Results for crystals of space group P-4m2: maximum zone-centre phonon frequency without LO shift, minimum optical phonon frequency and lattice parameter a

We calculate maximum zone-centre phonon frequency without LO shift, minimum optical phonon frequency and lattice parameter a for 9 crystals of space group P-4m2 with PBE+D3(BJ), running SIESTA, and list the results below.

```
crystal   max. phonon at Γ, no LO shift (cm⁻¹)  min. optical phonon at Γ (cm⁻¹)  a (Å)
GaBP2                                      691                              164  3.487
Al2SbP                                     398                               95  4.108
Ga2SbP                                     327                               65  4.111
GaInAs2                                    243                               59  4.181
CdZnS2                                     308                               50  3.971
In2SbP                                     282                               44  4.409
MgCdTe2                                    271                               43  4.608
MgCu2Se2                                   306                               38  4.321
Zn3HgS4                                    325                               35  3.900
```

- The lattice parameter a spans from 3.487 Å for GaBP2 to 4.608 Å for MgCdTe2.
- We see a general tendency for a higher maximum zone-centre phonon frequency without LO shift to go with a smaller lattice parameter a.
- Compare Al2SbP with Zn3HgS4: the maximum zone-centre phonon frequency without LO shift of Al2SbP is higher (398 cm⁻¹ against 325 cm⁻¹), and still its lattice parameter a is larger, at 4.108 Å against 3.900 Å.
- Likewise, the comparison of Ga2SbP with CdZnS2 runs against the tendency. Ga2SbP has the higher maximum zone-centre phonon frequency without LO shift, 327 cm⁻¹ compared with 308 cm⁻¹, but its lattice parameter a of 4.111 Å is larger than the 3.971 Å we compute for CdZnS2.
- The lattice parameter a climbs steadily down the group: Al2SbP 4.108 Å, Ga2SbP 4.111 Å, In2SbP 4.409 Å. Only one element differs between neighbours.